### Computed maximum atomic spin moment and maximum gap near the Fermi level across point defects in crystals that contain phosphorus

Listed below are the maximum atomic spin moment and maximum gap near the Fermi level of 9 point defects in crystals that contain phosphorus. The numbers come from calculations with HSE06 as the method and the unnamed code as the code.

| crystal | crystal structure | defect | max. spin moment of an atom (μB) | max. gap near the Fermi level (eV) |
|---|---|---|---|---|
| MgGeP2 | I-42d | 6.25% Ag | 0.12 | 1.4 |
| MgPSe3 | – | 12.5% Si, sheet | 0.12 | 2.8 |
| CdGeP2 | I-42d | Ta-doped, cell of 32 atoms | 0.49 | 0.7 |
| CdSiP2 | I-42d | Mn-doped, cell of 40 atoms | 4.43 | 1.9 |
| CuPN2 | I-42d | Sn-doped, cell of 40 atoms | 0.63 | 2.6 |
| Na3InP2O8 | C2/m | Ge-doped, cell of 56 atoms | 0.76 | 3.1 |
| InP | zinc blende | far pair of Fe dopants, cell of 32 atoms | 3.85 | 0.9 |
| Mg2PN3 | Cmc2_1 | Ag-doped, cell of 48 atoms | 0.29 | 3.4 |
| SrRuP2O8 | C2/m | 3.12% N | 1.29 | 2.0 |

The largest maximum gap near the Fermi level in this set belongs to Ag-doped Mg2PN3 (3.4 eV) and the smallest to Ta-doped CdGeP2 (0.7 eV). Sorting by maximum atomic spin moment does not put the maximum gap near the Fermi level values into any recognisable order.